For 9 crystals that contain aluminium we have calculated the Poisson's ratio, volume per atom and estimated Vickers hardness with PET-OMat-S, using UPET, and the results are collected in the following table.

```
crystal,structure,Poisson's ratio,volume per atom (Å³),estimated Vickers hardness (GPa)
GaAlAs2,Pmn2_1,0.241,23.67,6.0
Al4Ga4As3P5,Cm,0.246,21.87,6.7
Al2Ga2SbAs2P,P2,0.246,24.46,5.6
Al2GaSb2As,Pm,0.249,27.87,4.7
AlGa4Sb3P2,R3m,0.252,26.37,4.7
Al5Sb2As2P,Cm,0.256,25.40,5.4
Al2GaInSb4,P-4m2,0.264,31.66,3.7
Al4In2As3P3,Cm,0.267,23.91,5.6
AlGaInSb3,Pmm2,0.269,32.17,3.5
```

We can see a general tendency here: where the estimated Vickers hardness is higher, the Poisson's ratio is mostly lower. The tendency does not hold for Al4In2As3P3 and Al2GaSb2As. With a higher estimated Vickers hardness (5.6 GPa against 4.7 GPa), Al4In2As3P3 still has a higher Poisson's ratio (0.267 against 0.249). For the 3 crystals that contain indium, the mean Poisson's ratio is 0.267, and for all the others it is 0.248.